For this table I ran UPET with PET-OMat-S on 17 crystals of space group R32 and took their minimum optical phonon frequency and longitudinal speed of sound from the output. Unlike the other columns, the mean atomic mass needs no calculation. The formula determines it.

```
crystal    min. optical phonon at Γ (cm⁻¹)  longitudinal speed of sound (km/s)  mean atomic mass (u)
VFeO3                                157.4                                 7.5                  31.0
Sc5InN6                              143.7                                 7.7                  35.3
Al5Mo                                188.9                                 8.0                  38.5
Mn3Fe8Co                             144.6                                 6.2                  55.9
LiAgOs2O6                             73.2                                 5.5                  59.1
Ti3Al2Mo3                            103.0                                 6.0                  60.7
Cr3Ga2Mo3                            130.0                                 6.3                  72.9
Hf3Ti3N4                             116.4                                 6.1                  73.5
Cr3Mo3Ge2                            139.1                                 6.5                  73.6
Nb5Mo3                                97.4                                 5.5                  94.0
TaW2N3                               156.9                                 6.1                  98.4
Cr3Mo3Pb2                             65.8                                 4.0                 107.3
Ag5Sn                                 61.5                                 3.3                 109.7
Ti3W5                                 99.1                                 4.7                 132.9
Nb3W5                                 98.4                                 4.8                 149.7
W5Mo3                                106.0                                 5.2                 150.9
Au5Sb                                 27.2                                 2.9                 184.4
```

The spread in longitudinal speed of sound is set by Al5Mo, at 8.0 km/s, and Au5Sb, at 2.9 km/s. There is a loose tendency for crystals with a higher minimum optical phonon frequency to have a higher longitudinal speed of sound too. An exception I noticed is TaW2N3: its minimum optical phonon frequency of 156.9 cm⁻¹ is above the 139.1 cm⁻¹ of Cr3Mo3Ge2, but its longitudinal speed of sound, 6.1 km/s, is lower than the 6.5 km/s I get for Cr3Mo3Ge2.